**A survey of point defects in crystals that contain niobium: computed maximum shift of a host atom and outward shift of the neighbours**

The table below collects the maximum shift of a host atom and outward shift of the neighbours of 19 point defects in crystals that contain niobium, all of which were calculated at the PBEsol level with VASP 6.6.1.

| crystal | crystal structure | defect | max. shift of a host atom (Å) | mean outward shift of neighbours (Å) |
|---|---|---|---|---|
| TaNbO5 | Amm2 | O vacancy (next to 2 Ta), +1% biaxial strain in the (001) plane, cell of 27 atoms | 0.275 | 0.119 |
| TaNbC2 | R-3m | C vacancy, cell of 27 atoms | 0.104 | 0.098 |
| NbCu3S4 | P-43m | Nb-on-Cu antisite, cell of 32 atoms | 0.091 | 0.073 |
| TaNb5C2N4 | Cm | Nb vacancy (site 5 of 5), cell of 23 atoms | 0.120 | 0.069 |
| TiTaNbC3 | Pm | Ti vacancy (site 2 of 2), cell of 23 atoms | 0.070 | 0.059 |
| TiNb2VN4 | P-3m1 | Nb-on-V antisite, cell of 32 atoms | 0.059 | 0.055 |
| ZrNbN2 | P-6m2 | Zr-on-Nb antisite, cell of 36 atoms | 0.046 | 0.044 |
| TaNbCo4 | F-43m | Ta-on-Co antisite, cell of 24 atoms | 0.112 | 0.039 |
| BaNbO3 | cubic perovskite | Ba vacancy, cell of 39 atoms | 0.041 | 0.038 |
| NbSi2 | P6_222 | Si-on-Nb antisite, cell of 27 atoms | 0.288 | 0.015 |
| TaNbN2 | Pmm2 | Nb-on-Ta antisite (site 1 of 2), cell of 24 atoms | 0.009 | 0.009 |
| NbP | WC type | P vacancy, cell of 35 atoms | 0.032 | 0.003 |
| K2TaNbO6 | Fm-3m | Ta-on-Nb antisite, cell of 40 atoms | 0.004 | 0.002 |
| TaNbCN | R3m | Ta-on-Nb antisite, cell of 28 atoms | 0.023 | −0.019 |
| Li2NbBiO6 | R3 | Li-on-Nb antisite, cell of 40 atoms | 0.512 | −0.028 |
| Nb3Sb | Pm-3n | Sb vacancy, cell of 31 atoms | 0.033 | −0.031 |
| NbIr2WO8 | Cmmm | W-on-Ir antisite, cell of 24 atoms | 0.156 | −0.053 |
| NbSi2C3 | P3m1 | Si-on-Nb antisite, cell of 24 atoms | 0.204 | −0.154 |
| Hf3NbO8 | Pmm2 | O vacancy (site 4 of 6), cell of 23 atoms | 0.274 | −0.272 |

Within this table, the outward shift of the neighbours and the maximum shift of a host atom show no clear relation to each other. At one end of the range of maximum shifts of a host atom stands the Li-on-Nb antisite in Li2NbBiO6 with 0.512 Å, at the other the Ta-on-Nb antisite in K2TaNbO6 with 0.004 Å. A mean maximum shift of a host atom of 0.210 Å is found for the 6 crystals that contain oxygen, whereas the others reach an average of 0.092 Å.